# Young's modulus, longitudinal speed of sound and Poisson's ratio of crystals that contain caesium

Listed below are 15 crystals that contain caesium together with their Young's modulus, longitudinal speed of sound and Poisson's ratio, as obtained from calculations with PET-OMAD-S in UPET. The mean atomic mass is obtained from the formula of each compound and is therefore not an outcome of the calculations.

```
crystal,Young's modulus (GPa),longitudinal speed of sound (km/s),Poisson's ratio,mean atomic mass (u)
Cs3RbPd2C4 (Cm),32,3.27,0.335,74.51
CsGeI2Cl (Pmmm),27,2.76,0.284,98.96
CsRb2I3 (P-3m1),19,2.25,0.242,114.09
CsK3I2Cl2 (I4/mmm),17,2.82,0.306,71.86
CsRb3H4 (Pm-3m),18,2.54,0.139,49.17
CsLi3S2 (P-3m1),10,2.67,0.313,36.31
Cs2CdPbBr6 (P4/mmm),24,2.71,0.323,106.49
CsLiS (P4/nmm),38,3.35,0.207,57.30
CsCaIBr2 (P4/mmm),25,2.90,0.287,91.94
CsRbH2 (P4/mmm),20,2.73,0.246,55.10
CsK5S6 (Amm2),25,3.69,0.275,43.40
CsAu3Se2 (P-3m1),14,1.47,0.279,146.96
Cs2Au2Br3Cl3 (Fmm2),17,2.08,0.306,100.58
Cs2InTlCl6 (P4/mmm),23,2.91,0.333,79.77
CsKPtC2 (P2/m),42,3.49,0.320,78.22
```

- For the crystals considered here, the longitudinal speed of sound and the Poisson's ratio vary largely independently of each other.
- Of all crystals listed, Cs3RbPd2C4 shows the highest Poisson's ratio (0.335). At the other end of the range stands CsRb3H4, with 0.139.
- A comparison of group means shows that the 4 crystals that contain rubidium average 0.240 in Poisson's ratio, and the others 0.294.